Here are 7 crystals with the Heusler structure that contain antimony with their density, formation energy and lattice parameter a. Every value was computed with PET-OMat-S, and the runs were done in UPET 0.3.1.

| crystal | density (g/cm³) | formation energy (eV/atom) | a (Å) |
|---|---|---|---|
| LiPd2Sb | 8.76 | -0.6133 | 6.3729 |
| NaLi2Sb | 3.30 | -0.5790 | 6.8338 |
| Li2GaSb | 4.42 | -0.4085 | 6.7579 |
| MnPd2Sb | 9.57 | -0.3318 | 6.4673 |
| MnPt2Sb | 13.67 | -0.2281 | 6.5063 |
| MnNi2Sb | 8.82 | -0.1283 | 6.0513 |
| Ni2WSb | 12.12 | 0.3979 | 6.1436 |

At the top of the range, the formation energy of Ni2WSb is highest, at 0.3979 eV/atom. At the bottom sits LiPd2Sb, with -0.6133 eV/atom. The density and the formation energy follow each other fairly well. A higher density usually means a higher formation energy. Compare LiPd2Sb with NaLi2Sb: the density is higher for LiPd2Sb (8.76 g/cm³ against 3.30 g/cm³), while the formation energy is lower (-0.6133 eV/atom against -0.5790 eV/atom). For the 3 entries that contain lithium, the mean formation energy comes to -0.5336 eV/atom, while the remaining crystals average -0.0726 eV/atom.